# Electron affinity and ionisation energy for a set of films with (110) faces that contain oxygen

I ran PBEsol calculations in GPAW 26.7.0 for 9 films with (110) faces that contain oxygen, and the table below gives the electron affinity and ionisation energy that came out of them. The crystal structures themselves had been relaxed beforehand with PBE.

| crystal | crystal structure | film | electron affinity (eV) | ionisation energy (eV) |
|---|---|---|---|---|
| BaO(110) | rock salt | 7.9 Å | 1.08 | 2.79 |
| LiCuO(110) | I4/mmm | 18.1 Å | 2.43 | 3.95 |
| Y2Si2O7(110) | C2/m | 5.4 Å | 2.47 | 6.12 |
| MgO(110) | rock salt | 22.5 Å | 2.64 | 4.75 |
| SiO2(110) | C222_1 | 4.4 Å | 2.92 | 8.34 |
| Na2HgO2(110) | I4/mmm | 9.8 Å | 3.05 | 4.86 |
| ZnBeO2(110) | I-42d | 6.1 Å | 3.74 | 6.31 |
| CdO(110) | zinc blende | 7.3 Å | 5.11 | 5.78 |
| TiO2(110) | rutile | 13.1 Å | 5.34 | 7.41 |

The ionisation energy and the electron affinity broadly go together here, so that a higher ionisation energy usually comes with a larger electron affinity. Not every pair fits, though. SiO2(110) has an ionisation energy of 8.34 eV and CdO(110) one of 5.78 eV, so SiO2(110) is the one with the higher ionisation energy, and still its electron affinity of 2.92 eV is smaller than the 5.11 eV of CdO(110). Of all the crystals in the table, SiO2(110) has the highest ionisation energy, at 8.34 eV, while BaO(110) has the lowest, at 2.79 eV.